Here we look at 12 crystals of space group R-3 that contain niobium. For each one, the volume per atom and band gap were calculated with r2SCAN, using the unnamed plane-wave code.

```
crystal    volume per atom (Å³)  band gap (eV)
Ta6Nb                      18.1            0.0
NbAgS3                     20.8            0.0
TaNb6N7                    10.8            0.0
NbGaBr6                    31.7            0.8
NbGaCl6                    27.5            1.4
Li2NbVO6                    9.8            1.6
TaNbAg2O6                  12.1            1.9
Na2TaNbO6                  11.8            2.8
Li2NbSbO6                  10.5            3.4
NbGaF6                     22.6            3.6
KNbO3                      15.2            4.4
NaNbO3                     12.8            4.6
```

In this table, the band gap and the volume per atom show no clear relation to each other. Among the crystals in the table, 3 contain gallium. Their mean volume per atom is 27.3 Å³, whereas the mean for the others is 13.5 Å³.